Calculations with MACE-MPA-0 in MACE provided the distance to the site's neighbours and change in volume per atom of the 13 point defects in crystals that contain palladium in the table.

| crystal | crystal structure | defect | mean distance to neighbours (Å) | change in volume (%) |
|---|---|---|---|---|
| Ga3Pd7 | C2/m | 14.3% In | 2.92 | 3.67 |
| PdAs2 | Pa-3 | Sb-doped, cell of 24 atoms | 2.62 | 1.59 |
| PdPtSi | half-Heusler | Ag-doped, cell of 24 atoms | 2.54 | 0.97 |
| PdIr2 | I4/mmm | In-doped, −0.8% biaxial strain in the (001) plane, cell of 27 atoms | 2.76 | 0.81 |
| Hf2Al3Pd | R-3m | Au-doped, cell of 24 atoms | 2.63 | 0.45 |
| Fe3Ni5PdPt3 | Pmmm | 10% Cu | 2.61 | 0.36 |
| Cu3Pd | R-3m | 25% Zn, −1% biaxial strain in the (111) plane | 2.58 | -0.35 |
| Pd2Si | antifluorite | Cu-doped, cell of 24 atoms | 2.48 | -0.45 |
| ZrPd7As2 | I4/mmm | Ta-doped, cell of 50 atoms | 2.81 | -0.46 |
| Pd | fcc | Ti-doped, cell of 27 atoms | 2.76 | -0.50 |
| Fe3Ni4Pd3Pt2 | P2/m | Co-doped, cell of 24 atoms | 2.61 | -1.59 |
| FeNiPdPt | Pmmm | 25% Co | 2.62 | -2.10 |
| CaPd2 | cubic Laves | 25% Hf | 3.18 | -3.22 |

Sorting the crystals by distance to the site's neighbours does not produce any clear ordering in change in volume per atom. The largest distance to the site's neighbours in the table is found for CaPd2 with 25% Hf, with 3.18 Å. The smallest distance to the site's neighbours is that of Cu-doped Pd2Si, with 2.48 Å.